# Band gaps of crystals that contain indium

This table reports calculated band gaps for 10 crystals that contain indium. The calculations used PBE in the unnamed code. The column for mean atomic mass is derived from the formula and does not depend on the calculations.

| crystal | structure | band gap (eV) | mean atomic mass (u) |
|---|---|---|---|
| Al3InSb4 | P3m1 | 0.5 | 85.4 |
| GaIn15O24 | C2 | 0.9 | 54.4 |
| ScInF6 | Fm-3m | 5.8 | 34.2 |
| In6As | R-3 | 0.0 | 109.1 |
| In3AgO4 | P-43m | 0.0 | 64.5 |
| In2Fe | cubic Laves | 0.0 | 95.2 |
| InP2 | I4_1/amd | 0.0 | 58.9 |
| Ga2InN3 | Cmc2_1 | 0.9 | 49.4 |
| AlInTl2B4Sb4P4 | P1 | 0.1 | 75.3 |
| GaInP2 | P-4m2 | 0.8 | 61.6 |

The data show a tendency for the band gap to be smaller in crystals whose mean atomic mass is higher. The tendency does not hold for Al3InSb4 relative to InP2: with 85.4 u against 58.9 u, Al3InSb4 has the higher mean atomic mass, but its band gap of 0.5 eV is larger than that of InP2, 0.0 eV.